### Films with (11-20) faces and their mean nearest-neighbour distance and surface energy

Below you'll find 13 films with (11-20) faces with their mean nearest-neighbour distance and surface energy. These are calculated values. The method was MACE-MPA-0, run in MACE 0.3.16.

```
crystal          crystal structure    film  mean nearest-neighbour distance (Å)  surface energy (J/m²)
Ba2N(11-20)                   R-3m   5.9 Å                                 2.52                   0.28
GeSnTeSe(11-20)                R3m  10.6 Å                                 2.72                   0.29
NaSbTeSe(11-20)                R3m  10.6 Å                                 2.84                   0.32
MnCoTeSe(11-20)               P3m1   8.0 Å                                 2.46                   0.35
CaCu2S2(11-20)               P-3m1  15.4 Å                                 2.44                   0.53
LaCuAg(11-20)                P-6m2   6.9 Å                                 2.82                   0.87
LaYO3(11-20)                 P-3m1   7.6 Å                                 2.24                   1.08
ZnSiN2(11-20)                  R3m   4.6 Å                                 1.75                   1.23
AlGaO3(11-20)                  R3c   9.7 Å                                 1.86                   1.57
MnFeNiPt(11-20)                R3m   5.3 Å                                 2.49                   2.02
WMoSi2C4(11-20)               P3m1   4.6 Å                                 1.89                   2.22
ZrVC2(11-20)                  R-3m   9.3 Å                                 2.07                   2.49
MoB2(11-20)                   R-3m   9.0 Å                                 1.91                   3.12
```

NaSbTeSe(11-20) has the largest mean nearest-neighbour distance in the table, at 2.84 Å. ZnSiN2(11-20) has the smallest, at 1.75 Å. Mean nearest-neighbour distance and surface energy mostly move in opposite directions. Where the mean nearest-neighbour distance is larger, the surface energy is usually lower. ZrVC2(11-20) is one case that doesn't fit. Its mean nearest-neighbour distance of 2.07 Å is larger than the 1.75 Å of ZnSiN2(11-20). Its surface energy of 2.49 J/m² is higher than the 1.23 J/m² of ZnSiN2(11-20). Similar mean nearest-neighbour distance doesn't mean similar surface energy here. MnCoTeSe(11-20) and MnFeNiPt(11-20) have 2.46 Å and 2.49 Å for the first, and 0.35 J/m² and 2.02 J/m² for the second.